### Density and lattice parameter a for a set of crystals with the spinel structure that contain oxygen

Below are the density and lattice parameter a for 11 crystals with the spinel structure that contain oxygen, calculated with PET-OMat-S as implemented in UPET 0.3.1. The mean atomic mass in the table is not a calculated result but follows directly from the formula.

```
crystal	density (g/cm³)	mean atomic mass (u)	a (Å)
FeAl2O4	4.128	24.83	8.24
Al2CuO4	4.441	25.93	8.16
MgCo2O4	5.061	29.45	8.15
Zn2SiO4	5.260	31.83	8.26
Li2WO4	5.505	37.39	8.58
Na2WO4	4.890	41.97	9.28
CdCo2O4	6.502	42.04	8.44
MgIn2O4	5.687	45.42	9.06
K2WO4	4.144	46.58	10.15
MnIn2O4	5.994	49.80	9.18
Rb2WO4	4.753	59.82	10.54
```

Of all the entries, Rb2WO4 shows the largest lattice parameter a (10.54 Å) and MgCo2O4 the smallest (8.15 Å). On the whole, a higher mean atomic mass goes along with a larger lattice parameter a in this set. One pair that goes against the trend is MgCo2O4 and FeAl2O4. The mean atomic mass is 29.45 u for MgCo2O4 and 24.83 u for FeAl2O4, while the lattice parameter a is 8.15 Å and 8.24 Å, so the lattice parameter a of MgCo2O4 is smaller despite its higher mean atomic mass. The lattice parameter a increases monotonically through Li2WO4 8.58 Å, Na2WO4 9.28 Å, K2WO4 10.15 Å, Rb2WO4 10.54 Å, which differ only by one element moving down its group. For the 4 crystals that contain tungsten, the mean lattice parameter a is 9.64 Å. The rest of the table averages 8.50 Å.